**Computed density of states near the Fermi level and distance to the site's neighbours for point defects in crystals that contain arsenic**

The following table gives calculated values of density of states near the Fermi level and distance to the site's neighbours for 16 point defects in crystals that contain arsenic. The calculations were carried out in VASP 6.6.1 at the PBEsol level.

```
crystal      crystal structure                                                                defect  DOS within 0.4 eV of the Fermi level (states/eV per atom)  mean distance to neighbours (Å)
BAsC2                     Pmm2                        6.25% O, +1% biaxial strain in the (100) plane                                                        0.1                           1.9896
AlGa2AsN2                 P3m1                                                                 25% O                                                        0.2                           2.1263
AlGaAsN                   P3m1                                                               11.1% S                                                        0.1                           2.3503
BaTi2As2O               P4/mmm                                            Cl-doped, cell of 24 atoms                                                        0.6                           2.3588
BaRh2As2                I4/mmm                                                                25% Ru                                                        0.5                           2.4019
Al2AsN                    P3m1                                            Si-doped, cell of 36 atoms                                                        0.1                           2.4075
BaRu2As2                I4/mmm                                                                10% Cr                                                        0.5                           2.4270
Nb4AsP3                     C2                                                               8.33% O                                                        0.3                           2.4595
AlGa3Sb2As2                R3m                                                                25% Ge                                                        0.2                           2.4924
Ga2SbAs                    R3m                                            Sn-doped, cell of 28 atoms                                                        0.1                           2.5757
AlInSbAs                   R3m                                            Ga-doped, cell of 28 atoms                                                        0.1                           2.5992
In2AsN                   P-4m2                                                              12.5% Si                                                        0.2                           2.6242
Mo2As3P                     Cm                                                              11.1% Si                                                        0.3                           2.7163
CaHfAs2                   R-3m  Zr-doped, −0.5% biaxial strain in the (0001) plane, cell of 28 atoms                                                        0.2                           2.7219
GaAl3As4                 P-3m1                                            Cd-doped, cell of 32 atoms                                                        0.3                           2.7450
Mg10InAs                  Amm2                                                              3.33% Cd                                                        0.4                           3.1232
```

Comparing the density of states near the Fermi level with the distance to the site's neighbours, we find no consistent pattern in these data. The mean distance to the site's neighbours amounts to 2.7822 Å among the 3 crystals that contain indium and to 2.4440 Å among the remaining ones. The calculated distance to the site's neighbours reaches its largest value for Mg10InAs with 3.33% Cd, namely 3.1232 Å, and its smallest for BAsC2 with 6.25% O, namely 1.9896 Å.